Calculated Fermi velocities for crystals of two elements

Below, the Fermi velocities are listed for 12 crystals of two elements. These values were obtained from calculations with PBE in VASP. Unlike the other columns, the mean atomic mass follows from the formula and not from the calculations.

```
crystal,mean atomic mass (u),mean Fermi velocity (×10⁵ m/s)
Fe2Co (Fmmm),57,3.873
HfN (rock salt),96,10.602
AlCu (C2/m),45,9.674
InN (WC type),64,4.003
Ti3Zn (Pmm2),52,1.432
InP (rock salt),73,7.030
Ti3Nb (Imm2),59,2.599
HoSe (rock salt),122,0.889
PtSi (rock salt),112,9.271
TiPd (Pmma),77,2.819
CuIr (P-3m1),128,3.996
AlCu (Pmmn),45,8.457
```

In this table, the mean atomic mass does not follow the Fermi velocity in any clear way. Similar values of Fermi velocity, 4.003 ×10⁵ m/s for InN and 3.996 ×10⁵ m/s for CuIr, go here with clearly different mean atomic masses: 64 u and 128 u. The Fermi velocity is highest for HfN (10.602 ×10⁵ m/s) and lowest for HoSe (0.889 ×10⁵ m/s).